Calculated band gaps for crystals of space group P3m1 that contain oxygen

We calculated the band gaps for 11 crystals of space group P3m1 that contain oxygen, using PBE in CP2K, and collected the results in the table that follows. The geometries used here come from an earlier relaxation with LDA. The mean atomic mass column is different from the others, since it comes straight from the formula rather than from any calculation.

| crystal | mean atomic mass (u) | band gap (eV) |
|---|---|---|
| LaLuO3 | 72 | 4.157 |
| Hf3SnO8 | 65 | 4.082 |
| LaYO3 | 55 | 4.100 |
| LuScO3 | 54 | 3.643 |
| LaScO3 | 46 | 3.633 |
| LaAlO3 | 43 | 2.584 |
| MgZn5O6 | 37 | 1.088 |
| MgZn2O3 | 34 | 1.322 |
| YAlO3 | 33 | 3.194 |
| Ti3SnO8 | 33 | 3.627 |
| Si3SnO8 | 28 | 3.256 |

LaLuO3 comes out with the largest band gap in the table, 4.157 eV, while MgZn5O6 has the smallest, 1.088 eV. There is a tendency here: where the band gap is larger, the mean atomic mass is usually higher too.

The tendency does not hold for every pair. Si3SnO8 has the larger band gap (3.256 eV against 1.088 eV for MgZn5O6), yet its mean atomic mass of 28 u is lower than that of MgZn5O6, at 37 u. Comparing Ti3SnO8 with LaAlO3 gives another case that breaks the pattern, since Ti3SnO8 has the larger band gap, 3.627 eV compared with 2.584 eV, and yet its mean atomic mass of 33 u is lower than the 43 u of LaAlO3. With band gaps of 3.643 eV and 3.627 eV, LuScO3 and Ti3SnO8 are practically level, while their mean atomic masses, 54 u and 33 u, differ clearly.